Films with (100) faces: minimum direct gap and ionisation energy

For 18 films with (100) faces, the table gives the minimum direct gap and ionisation energy as obtained from HSE06@PBE calculations carried out with GPAW. Before these calculations, the structures were relaxed with a different method, PBEsol.

\begin{tabular}{lrrrr}
\hline
crystal & crystal structure & film & minimum direct gap (eV) & ionisation energy (eV) \\
\hline
NaLaCd4P4(100) & P2/m & 14.0 Å & 1.6 & 4.583 \\
NaBiS2(100) & Fdd2 & 9.9 Å & 1.5 & 5.156 \\
Sr2CN2Cl2(100) & C2/m & 14.3 Å & 4.5 & 5.418 \\
Ga3As2P(100) & I-4m2 & 5.9 Å & 1.4 & 5.455 \\
Zn2CdTe3(100) & I-4m2 & 11.0 Å & 2.3 & 5.586 \\
Ag3PS4(100) & Pmn2\_1 & 3.8 Å & 3.1 & 6.045 \\
Zn2HgSe3(100) & Imm2 & 8.2 Å & 2.2 & 6.183 \\
AlGa2P3(100) & I-4m2 & 3.9 Å & 2.9 & 6.216 \\
MgCd2Se3(100) & I-4m2 & 6.4 Å & 2.6 & 6.292 \\
Zn2HgSeS2(100) & Imm2 & 7.9 Å & 2.6 & 6.434 \\
CdHgS2(100) & Pmn2\_1 & 4.2 Å & 2.8 & 6.516 \\
Zn2CdSeS2(100) & Imm2 & 7.9 Å & 2.9 & 6.537 \\
Al2B3N5(100) & C2 & 6.3 Å & 4.7 & 6.618 \\
Zn3SeS2(100) & Imm2 & 9.6 Å & 3.4 & 6.660 \\
Li2SnO3(100) & Cmc2\_1 & 10.1 Å & 3.9 & 7.472 \\
LaTaO4(100) & I-4m2 & 4.0 Å & 6.1 & 7.753 \\
Na2MgCl4(100) & Pbam & 17.2 Å & 5.2 & 7.773 \\
AlGaO3(100) & C2/m & 11.8 Å & 5.1 & 8.516 \\
\hline
\end{tabular}

The highest ionisation energy in the table belongs to AlGaO3(100) (8.516 eV), the lowest to NaLaCd4P4(100) (4.583 eV). The minimum direct gap and the ionisation energy go roughly hand in hand: a larger minimum direct gap usually comes with a higher ionisation energy.

An exception is found in Sr2CN2Cl2(100) and Zn2HgSeS2(100), where the crystal with the larger minimum direct gap, Sr2CN2Cl2(100) (4.5 eV against 2.6 eV), has the lower ionisation energy, 5.418 eV against 6.434 eV. The mean ionisation energy is 7.914 eV for the 3 crystals that contain oxygen and 6.098 eV for all other crystals in the table.